For 10 crystals that contain bismuth we calculated the minimum direct gaps with PBE0@PBE in GPAW 26.7.0, and the results are gathered in the table below. Before these calculations, all structures were relaxed with r2SCAN+D3(BJ). Unlike the other columns, the mean atomic mass comes straight from the formula rather than from the calculations.

| crystal | structure | minimum direct gap (eV) | mean atomic mass (u) |
|---|---|---|---|
| BiSb3Te3Se3 | Cm | 0.78 | 119.4 |
| Bi3SbTe6 | Cm | 1.20 | 151.4 |
| Bi2Se3 | R-3m | 1.26 | 131.0 |
| Y2Bi2Te3Se3 | Cm | 2.05 | 121.5 |
| AuBiF4 | Cmmm | 2.65 | 80.3 |
| AuBiCl4 | Cmmm | 2.73 | 91.3 |
| BiSCl | Pnma | 3.28 | 92.2 |
| BiSBr | Pnma | 3.49 | 107.0 |
| Cd3Bi2S2Cl8 | C2/m | 4.47 | 73.5 |
| Zn3Bi2S2Cl8 | C2/m | 4.48 | 64.1 |

- Of all the crystals in the table, Zn3Bi2S2Cl8 has the largest minimum direct gap at 4.48 eV, while BiSb3Te3Se3 has the smallest at 0.78 eV.
- Sorting the table by mean atomic mass shows the minimum direct gap mostly falling, so crystals with a higher mean atomic mass usually have a smaller minimum direct gap.
- The tendency does not hold for BiSBr and AuBiF4. Although the mean atomic mass of BiSBr is higher (107.0 u against 80.3 u), its minimum direct gap is larger than that of AuBiF4 (3.49 eV against 2.65 eV).
- Bi2Se3 and BiSb3Te3Se3 also go against the tendency. The mean atomic mass of Bi2Se3 is higher at 131.0 u, compared with 119.4 u for BiSb3Te3Se3, but its minimum direct gap is larger, 1.26 eV against 0.78 eV.
- For the 4 crystals that contain sulfur, the minimum direct gap averages 3.93 eV, whereas the other crystals come to 1.78 eV on average.